### Data on point defects in crystals that contain aluminium: change in volume per atom and distance to the site's neighbours

This table gives change in volume per atom and distance to the site's neighbours for 10 point defects in crystals that contain aluminium. They were computed in VASP at the PBE level.

| crystal | crystal structure | defect | change in volume (%) | mean distance to neighbours (Å) |
|---|---|---|---|---|
| Al8Cu2PtIr | C222 | Si-doped, cell of 36 atoms | -0.393 | 2.9638 |
| Al2GaN3 | R3 | B-doped, cell of 48 atoms | -2.508 | 1.6677 |
| AlGaBAs3 | P3m1 | Hg-doped, cell of 36 atoms | 0.849 | 2.5719 |
| ZrAl3 | I4/mmm | 8.33% Ga | -0.077 | 2.9457 |
| MgAl2C2 | P-3m1 | Ag-doped, cell of 45 atoms | 1.000 | 2.7021 |
| AlP | zinc blende | Se-doped, cell of 54 atoms | 0.167 | 2.5393 |
| GaAlN2 | Pm | 12.5% C | 1.300 | 1.9963 |
| Ta3Al5 | P4/mmm | Ge-doped, cell of 32 atoms | -0.015 | 2.8643 |
| AlIn5Sb6 | Cm | Si-doped, cell of 24 atoms | -1.228 | 2.6970 |
| AlCuAsI | I2_12_12_1 | 25% S | 0.635 | 2.3345 |

The largest distance to the site's neighbours in the table belongs to Si-doped Al8Cu2PtIr, at 2.9638 Å, and the smallest to B-doped Al2GaN3, at 1.6677 Å. Here the distance to the site's neighbours shows no consistent relation to the change in volume per atom. Averaged over the 3 crystals that contain gallium, the distance to the site's neighbours is 2.0786 Å. For the rest it is 2.7210 Å.